Listed are 14 crystals that contain magnesium with their band gap, density, formation energy and mean nearest-neighbour distance, as calculated with PBE in CP2K.

<table>
<tr><th>crystal</th><th>structure</th><th>band gap (eV)</th><th>density (g/cm³)</th><th>formation energy (eV/atom)</th><th>mean nearest-neighbour distance (Å)</th></tr>
<tr><td>MgHg3Te4</td><td>Cm</td><td>0.000</td><td>6.5</td><td>−0.33</td><td>2.86</td></tr>
<tr><td>MgPb2SeS2</td><td>Imm2</td><td>0.729</td><td>6.3</td><td>−0.78</td><td>2.81</td></tr>
<tr><td>MgIn2O4</td><td>spinel</td><td>1.642</td><td>5.6</td><td>−1.80</td><td>2.12</td></tr>
<tr><td>MgZn2Se2S</td><td>P-3m1</td><td>0.000</td><td>5.0</td><td>−0.68</td><td>2.66</td></tr>
<tr><td>Ca2MgHgPd</td><td>Imm2</td><td>0.000</td><td>5.3</td><td>−0.52</td><td>2.95</td></tr>
<tr><td>Mg4SiGe</td><td>P4/nmm</td><td>0.271</td><td>2.5</td><td>−0.14</td><td>2.79</td></tr>
<tr><td>MgSn3S4</td><td>R-3m</td><td>0.000</td><td>4.4</td><td>−0.61</td><td>2.84</td></tr>
<tr><td>MgAuPb8</td><td>C222</td><td>0.000</td><td>10.0</td><td>0.01</td><td>3.03</td></tr>
<tr><td>MgZn8SnO10</td><td>P-4</td><td>0.824</td><td>5.2</td><td>−1.44</td><td>2.03</td></tr>
<tr><td>YMgIr</td><td>Imma</td><td>0.000</td><td>8.3</td><td>−0.45</td><td>2.78</td></tr>
<tr><td>MgCdTeSe</td><td>P4/mmm</td><td>0.000</td><td>5.6</td><td>−0.64</td><td>2.93</td></tr>
<tr><td>MgTiO3</td><td>R-3</td><td>3.559</td><td>3.7</td><td>−2.90</td><td>1.92</td></tr>
<tr><td>MgTaZnRe</td><td>F-43m</td><td>0.000</td><td>11.6</td><td>0.19</td><td>2.77</td></tr>
<tr><td>MgZnGeO4</td><td>C2/m</td><td>2.051</td><td>4.6</td><td>−1.77</td><td>1.88</td></tr>
</table>

MgTaZnRe has the highest formation energy in the table, at 0.19 eV/atom, and MgTiO3 the lowest, at −2.90 eV/atom. In most cases the band gap is smaller where the formation energy is higher.

Although the formation energy of Mg4SiGe is higher than that of MgZn2Se2S (−0.14 eV/atom against −0.68 eV/atom), its band gap is larger (0.271 eV against 0.000 eV). Crystals that contain oxygen, 4 in number, average a formation energy of −1.98 eV/atom, the others −0.40 eV/atom.